# Surface energy and mean nearest-neighbour distance for films with (11-20) faces

We calculated the surface energy and mean nearest-neighbour distance of 20 films with (11-20) faces. The method was PET-OMAD-S, and the program was UPET. The results are in the table.

| crystal | crystal structure | film | surface energy (J/m²) | mean nearest-neighbour distance (Å) |
|---|---|---|---|---|
| B2PN(11-20) | R3m | 7.2 Å | 0.812 | 1.6306 |
| Li2WGeO6(11-20) | R-3 | 10.1 Å | 1.100 | 1.8386 |
| NbVN2(11-20) | P3m1 | 6.2 Å | 1.472 | 1.8819 |
| Al3AsN2(11-20) | P3m1 | 6.5 Å | 0.627 | 1.9385 |
| ScB2(11-20) | P6/mmm | 4.7 Å | 3.127 | 1.9513 |
| TaNbN2(11-20) | P-6m2 | 8.8 Å | 2.924 | 2.1272 |
| Si3Ge2C(11-20) | P3m1 | 7.3 Å | 0.752 | 2.1400 |
| HfTaC2(11-20) | R-3m | 9.7 Å | 3.707 | 2.1574 |
| Al4GaAs2P3(11-20) | R3m | 3.9 Å | 0.743 | 2.3315 |
| Ga2SbP(11-20) | P3m1 | 6.2 Å | 0.520 | 2.4041 |
| Zn4CdSe5(11-20) | R3m | 6.1 Å | 0.388 | 2.4150 |
| Ga3In2SbAs4(11-20) | R3m | 8.4 Å | 0.510 | 2.5004 |
| Al4AuPd(11-20) | R-3m | 8.5 Å | 1.337 | 2.5145 |
| AlCu(11-20) | R-3m | 4.1 Å | 1.486 | 2.5266 |
| GaInSbAs(11-20) | R3m | 4.3 Å | 0.361 | 2.5287 |
| MgCdSe2(11-20) | P3m1 | 6.4 Å | 0.396 | 2.5455 |
| MgCd3Te2S2(11-20) | R3m | 6.5 Å | 0.312 | 2.5622 |
| GeSnTeS(11-20) | R3m | 4.1 Å | 0.234 | 2.5659 |
| GaHgSbTe(11-20) | R3m | 11.1 Å | 0.293 | 2.6619 |
| Cd5Te4S(11-20) | R3m | 8.9 Å | 0.228 | 2.6832 |

Of all the crystals, HfTaC2(11-20) reached the highest surface energy: 3.707 J/m². Cd5Te4S(11-20) had the lowest surface energy: 0.228 J/m². A larger mean nearest-neighbour distance generally went with a lower surface energy. This was a tendency, not a strict rule. Compare HfTaC2(11-20) with B2PN(11-20). The mean nearest-neighbour distance of HfTaC2(11-20) was 2.1574 Å, that of B2PN(11-20) was 1.6306 Å. The surface energy came to 3.707 J/m² and 0.812 J/m². So the surface energy of HfTaC2(11-20) was higher, against the tendency. Compare TaNbN2(11-20) with Si3Ge2C(11-20). Their mean nearest-neighbour distance values were close, 2.1272 Å and 2.1400 Å. Their surface energy values, 2.924 J/m² and 0.752 J/m², were clearly apart.